### Table of transverse speed of sound and bulk modulus for crystals that contain gallium

The table lists transverse speed of sound and bulk modulus for 7 crystals that contain gallium, calculated with PBEsol in the unnamed code. Mean atomic masses are taken from the formulas, not from the calculations.

```
crystal      structure  transverse speed of sound (km/s)  mean atomic mass (u)  bulk modulus (GPa)
Y2Sc4AlGaN8       Cmmm                               5.1                  35.4                 197
AlGa2N3          I-4m2                               4.6                  34.7                 193
ScGaO3            R-3c                               3.9                  32.5                 156
Ga2Ru             Fddd                               3.2                  80.2                 181
GaIn3N4             Pm                               3.0                  58.8                 145
GaIn2As3          P3m1                               2.3                  87.4                  59
AlGaI6O18           P3                               2.0                  44.1                  40
```

The highest transverse speed of sound in the table belongs to Y2Sc4AlGaN8 (5.1 km/s), the lowest transverse speed of sound to AlGaI6O18 (2.0 km/s). A higher transverse speed of sound mostly goes with a higher bulk modulus in this set. Against the trend, ScGaO3, although its transverse speed of sound (3.9 km/s) is higher than that of Ga2Ru (3.2 km/s), has a bulk modulus of 156 GPa, which is lower than the 181 GPa of Ga2Ru. The 3 crystals that contain nitrogen have a mean transverse speed of sound of 4.2 km/s, the remaining ones a mean of 2.9 km/s.